**Table of mean nearest-neighbour distance and formation energy for crystals that contain copper**

The table lists the mean nearest-neighbour distance and formation energy of 18 crystals that contain copper, calculated with r2SCAN+D3(BJ) in VASP 6.6.1. The mean atomic mass requires no calculation beyond the formula.

| crystal | structure | mean nearest-neighbour distance (Å) | formation energy (eV/atom) | mean atomic mass (u) |
|---|---|---|---|---|
| GaCuI4 | P2/m | 2.7947 | -0.546 | 106.81 |
| CuI | rock salt | 2.8303 | -0.147 | 95.22 |
| CuBiTeCl2 | Cmcm | 2.7133 | -0.602 | 94.21 |
| BeCu3Te4 | P-43m | 2.4471 | -0.112 | 88.76 |
| CuBiSeCl2 | Cmcm | 2.6124 | -0.717 | 84.48 |
| CuBiSCl2 | Cmcm | 2.5433 | -0.773 | 75.10 |
| CuSe | P6_3/mmc | 2.3497 | -0.157 | 71.26 |
| CuSe | wurtzite | 2.3343 | -0.143 | 71.26 |
| CuSe | Cmcm | 2.3430 | -0.164 | 71.26 |
| CuS | Pmmn | 2.2518 | -0.028 | 47.80 |
| CuS | wurtzite | 2.2172 | -0.288 | 47.80 |
| CuSnO3 | Pmma | 2.0140 | -1.228 | 46.05 |
| CuCl2 | C2/m | 2.2773 | -0.748 | 44.82 |
| Ga2CuSiO6 | P-6m2 | 1.7985 | -1.825 | 32.71 |
| CuO2 | I4_1/amd | 1.8463 | -0.124 | 31.85 |
| CuO2 | Cmcm | 1.9442 | -0.114 | 31.85 |
| CuC2N3 | Cmcm | 1.2929 | 0.275 | 21.60 |
| CuSiH12N2O6 | P-1 | 1.0762 | -1.064 | 10.35 |

In this table, the formation energy and the mean nearest-neighbour distance show no clear relation. The 5 crystals that contain oxygen have a mean formation energy of -0.871 eV/atom. The others have a mean of -0.319 eV/atom.